The table lists 15 crystals that contain hafnium with their elastic constant C11, shear modulus and Grüneisen parameter. All values were calculated with PET-OMAD-S in UPET 0.3.1.

```
crystal                C11 (GPa)  shear modulus (GPa)  Grüneisen parameter at 300 K
HfTi3N4 (Pm-3m)           560.64               154.45                          2.02
Hf3NbB8 (P6/mmm)          537.97               204.78                          1.61
ZrHf2C2N (I4mm)           444.62               163.68                          1.68
ZrHfN2 (P4/mmm)           437.15               145.55                          1.72
Hf2TiN3 (P-3m1)           428.28               149.33                          1.89
HfB (rock salt)           412.62               107.43                          1.66
HfRu (CsCl type)          373.55                98.31                          1.66
HfMo2 (cubic Laves)       238.73                47.05                          1.25
HfNiSn (half-Heusler)     234.74                70.10                          1.46
HfPdSi (half-Heusler)     220.11                53.74                          1.75
HfPtSi (half-Heusler)     217.94                59.65                          1.75
HfAlNi2 (Heusler)         213.30                47.47                          1.97
HfAlPd2 (Heusler)         186.01                24.06                          2.56
Hf3TiH8 (I4/mmm)          160.85                18.94                          1.28
HfTeS (F-43m)              52.98                15.83                          0.94
```

Of all crystals here, Hf3NbB8 has the highest shear modulus. Its value is 204.78 GPa. The lowest shear modulus belongs to HfTeS, with 15.83 GPa. Crystals with a higher elastic constant C11 mostly have a higher shear modulus as well. There are exceptions. Among the departures from this tendency is HfMo2. Its elastic constant C11 of 238.73 GPa exceeds the 217.94 GPa of HfPtSi, whereas its shear modulus (47.05 GPa) is lower than the 59.65 GPa found for HfPtSi. Of the crystals here, 4 contain nitrogen. For them the mean shear modulus is 153.25 GPa, against 67.94 GPa for the others.